This entry collects the density and volume per atom of 11 crystals of space group P3m1. The values are results of GFN1-xTB calculations performed with tblite. Unlike the other columns, the mean atomic mass requires no calculation, being fixed by the formula.

| crystal | density (g/cm³) | mean atomic mass (u) | volume per atom (Å³) |
|---|---|---|---|
| ZnCo3Si5 | 5.045 | 42.5 | 13.99 |
| Al6As5N | 3.801 | 45.9 | 20.04 |
| NbSi7C8 | 3.449 | 24.1 | 11.60 |
| Al4In2AsP5 | 3.410 | 47.3 | 23.02 |
| Si20SnC3 | 2.571 | 29.9 | 19.28 |
| Ge5Sn2Pb | 5.942 | 101.0 | 28.22 |
| B4SbN3 | 4.809 | 25.9 | 8.94 |
| Si2GeSn | 4.125 | 61.9 | 24.91 |
| AlGaInAs3 | 5.050 | 72.7 | 23.91 |
| AlIn5AsP5 | 4.462 | 69.2 | 25.77 |
| Si6Ge3Pb2C5 | 5.350 | 53.8 | 16.70 |

Taken as a whole, the table shows a higher mean atomic mass for crystals whose volume per atom is larger. An exception is found in Al6As5N and Si6Ge3Pb2C5. The volume per atom of Al6As5N is larger (20.04 Å³ against 16.70 Å³), but its mean atomic mass, at 45.9 u, is lower than that of Si6Ge3Pb2C5, at 53.8 u.

Of the crystals in the table, Ge5Sn2Pb has the largest volume per atom, at 28.22 Å³, and B4SbN3 the smallest, at 8.94 Å³. Taking separately the 3 crystals that contain indium, one obtains a mean volume per atom of 24.23 Å³. The remaining crystals give 17.96 Å³.